The following table contains 16 crystals with the rock-salt structure. For each, the lattice parameter a and density of states near the Fermi level were computed with r2SCAN in VASP.

| crystal | a (Å) | DOS within 0.2 eV of the Fermi level (states/eV per atom) |
|---|---|---|
| TbSe | 5.7640 | 4.62 |
| RbO | 5.6740 | 3.72 |
| LiO | 3.9915 | 1.22 |
| BiSe | 6.1210 | 0.74 |
| NbP | 5.0633 | 0.71 |
| ThSe | 5.9436 | 0.70 |
| ZrSb | 5.8461 | 0.64 |
| PdO | 4.4917 | 0.62 |
| FeO | 4.2648 | 0.60 |
| TaGe | 5.2369 | 0.57 |
| GdS | 5.5874 | 0.55 |
| PdSi | 5.0320 | 0.51 |
| PdBi | 5.6808 | 0.50 |
| CrN | 4.1917 | 0.29 |
| AuBr | 5.7471 | 0.29 |
| GdP | 5.7417 | 0.06 |

At the two ends of the range in lattice parameter a are LiO, with 3.9915 Å, and BiSe, with 6.1210 Å. Sorting the crystals by density of states near the Fermi level does not bring out any consistent trend in the lattice parameter a.